Table of shear modulus and transverse speed of sound for crystals that contain palladium

This table contains calculated shear modulus and transverse speed of sound for 12 crystals that contain palladium. Method: PET-OMAD-S. Program: UPET.

| crystal | structure | shear modulus (GPa) | transverse speed of sound (km/s) |
|---|---|---|---|
| Pd6Si2Ge | P-6 | 56.7 | 2.381 |
| Pd4Se5S3 | R3 | 18.4 | 1.632 |
| Al2Pd3 | I4/mmm | 34.7 | 1.986 |
| Pd4TeSe7 | R3 | 20.5 | 1.635 |
| AuPdSn | I4/mmm | 30.1 | 1.540 |
| LuPd | CsCl type | 34.6 | 1.702 |
| ZnPd | P4/mmm | 58.5 | 2.371 |
| PdO | P4_2/mmc | 34.0 | 2.028 |
| LiScPd2 | P4/mmm | 43.0 | 2.435 |
| ZnHgPd6 | P-6m2 | 38.8 | 1.761 |
| Pd2PtTe6 | R-3 | 30.7 | 1.839 |
| PdSb | NiAs type | 28.9 | 1.754 |

Of all entries, LiScPd2 has the highest transverse speed of sound, 2.435 km/s, and AuPdSn the lowest transverse speed of sound, 1.540 km/s. A higher transverse speed of sound mostly goes with a higher shear modulus in this set. An exception is PdO: its transverse speed of sound is higher than that of ZnHgPd6 (2.028 km/s against 1.761 km/s), but its shear modulus is lower (34.0 GPa against 38.8 GPa).